Calculations with PBEsol in Quantum ESPRESSO have now been completed for 20 crystals of space group P4/mmm that contain tungsten, and the table presents the resulting density of states near the Fermi level, formation energy, volume per atom and density.

```
crystal   DOS within 0.2 eV of the Fermi level (states/eV per atom)  formation energy (eV/atom)  volume per atom (Å³)  density (g/cm³)
K2ZrWS6                                                       0.378                     -0.9436                  22.8              4.0
K2ZrWSe6                                                      0.479                     -0.7027                  26.4              5.2
Na2TiWO6                                                      0.070                     -2.4158                  11.5              5.4
K2TiWO6                                                       0.082                     -2.4432                  12.0              5.6
NbAl6W                                                        0.408                     -0.2699                  15.2              6.0
TaAl6W                                                        0.595                     -0.0483                  15.3              7.2
ReWO6                                                         0.163                     -1.9687                  13.5              7.2
WMoSi4                                                        0.086                     -0.5263                  13.3              8.2
NbWC2                                                         0.402                     -0.2309                  10.6             11.8
PtW2Ge5                                                       0.766                      0.3922                  15.7             12.2
WMo3                                                          0.570                     -0.0099                  15.4             12.7
HfWCN                                                         0.494                     -0.6384                  10.9             14.8
TiTaW2                                                        1.189                     -0.0146                  16.0             15.4
PtWMo2                                                        0.804                     -0.0828                  15.2             15.6
TaWN2                                                         0.520                     -0.5018                  10.2             15.9
NbW3                                                          0.378                     -0.0628                  16.0             16.7
Ta2PtW                                                        0.788                     -0.2822                  16.4             18.8
CoPtW6                                                        0.926                      0.1215                  14.9             19.0
PtRuW6                                                        0.914                      0.1235                  15.3             19.0
PtW                                                           0.718                     -0.2076                  15.1             20.9
```

- The density of states near the Fermi level ranges from 0.070 states/eV per atom for Na2TiWO6 to 1.189 states/eV per atom for TiTaW2.
- A higher density of states near the Fermi level is, for the most part, accompanied by a higher formation energy.
- This does not hold for TaWN2 and NbW3. The density of states near the Fermi level is 0.520 states/eV per atom for TaWN2 and 0.378 states/eV per atom for NbW3, while the formation energy is -0.5018 eV/atom and -0.0628 eV/atom, so the formation energy of TaWN2 is lower.